## Table of band gaps for crystals that contain beryllium

Calculations with WC in Quantum ESPRESSO gave the band gaps of 8 crystals that contain beryllium, which the table reports. Structural relaxation was done in advance, with r2SCAN. The column of mean atomic mass is derived from the formula alone.

```
crystal     structure  band gap (eV)  mean atomic mass (u)
BePb2SeS2        P3m1           0.60                 94.42
BeCdGe2As4        I-4           0.28                 70.80
BeCd2SeS2        P3m1           0.77                 62.82
BeGeAs2         I-42d           0.59                 57.87
BeAg2GeS4         I-4           1.39                 53.20
Zn2BeSeS2        P3m1           1.82                 47.14
KBe2BCl2O3        R32           5.70                 20.76
KBe2BO3F2         R32           6.37                 17.10
```

The band gap is largest for KBe2BO3F2, at 6.37 eV, and smallest for BeCdGe2As4, at 0.28 eV. In most cases, a larger band gap goes with a lower mean atomic mass. BePb2SeS2 and BeCdGe2As4 depart from this tendency. The band gap of BePb2SeS2 is larger (0.60 eV against 0.28 eV), but its mean atomic mass is higher (94.42 u against 70.80 u). Splitting the table gives 3 crystals that contain germanium, with a mean band gap of 0.75 eV. The other crystals average 3.05 eV. For BePb2SeS2 and BeGeAs2, the band gap nearly coincides (0.60 eV, 0.59 eV), while the mean atomic mass separates them (94.42 u, 57.87 u).